Crystals of space group P-6m2: calculated formation energy and density of states near the Fermi level

I calculated the formation energy and density of states near the Fermi level of 15 crystals of space group P-6m2 with LDA in VASP 6.6.1 and list the results in the table below.

```
crystal     formation energy (eV/atom)  DOS within 0.2 eV of the Fermi level (states/eV per atom)
GaInCo4                          0.110                                                       1.72
Au2PtIr                          0.253                                                       1.25
MnFe3                           -0.175                                                       1.16
RhRu5                           -0.004                                                       0.85
PdPtRu2Si2                      -0.352                                                       0.63
VCo2MoAs4                       -0.412                                                       0.51
Ti2Nb3N5                        -1.687                                                       0.49
Au2PdSn                         -0.009                                                       0.47
Na2Hg2TeC                        0.648                                                       0.43
TiTaN2                          -1.820                                                       0.43
HfNbCN                          -1.062                                                       0.38
Hf4CdSnC2                       -0.758                                                       0.36
NbW2CN2                         -0.855                                                       0.29
Al3InC3                          0.314                                                       0.27
ZnSiN2                           0.091                                                       0.27
```

In these data, knowing the formation energy of a crystal says little about its density of states near the Fermi level.